Below are 13 crystals of space group P4/mmm with their maximum atomic spin moment and density, as calculated in VASP with PBEsol. Keep in mind that the mean atomic mass is worked out from the formula alone.

```
crystal        max. spin moment of an atom (μB)  density (g/cm³)  mean atomic mass (u)
ScTi2BiO6                                 0.153              6.4                 44.57
NbAl2Co                                   0.417              6.1                 51.45
Co2IrRu                                   0.760             14.3                102.79
Sr2MnNiO6                                 2.279              5.9                 38.49
MnFe6Ge                                   2.440              8.8                 57.83
CrPdPt2                                   2.644             16.0                137.14
Fe2Co3Ru                                  2.645              9.6                 64.93
MnFe5Co2Ni2                               2.682              8.6                 56.94
AlGaFe2Co4                                2.728              8.3                 55.52
Mn5CdS                                    3.077              7.6                 59.88
FeNiPd2                                   3.142             10.5                 81.84
Ba2Ca2Mn3HgO8                             3.209              5.9                 53.01
SmIn5Rh                                   5.416              8.6                118.20
```

On the whole, the mean atomic mass and the density go up together: a higher mean atomic mass tends to come with a higher density. SmIn5Rh and Fe2Co3Ru go the other way. Although the mean atomic mass of SmIn5Rh (118.20 u) is higher than that of Fe2Co3Ru (64.93 u), the density of SmIn5Rh (8.6 g/cm³) is lower than that of Fe2Co3Ru (9.6 g/cm³). Although the atoms in SmIn5Rh are heavier than those in Fe2Co3Ru, SmIn5Rh is less dense because each atom takes up more space: 22.746 Å³ compared with 11.236 Å³. Crystals that contain oxygen (3 of them) have a mean density of 6.1 g/cm³, compared with 9.8 g/cm³ for the others.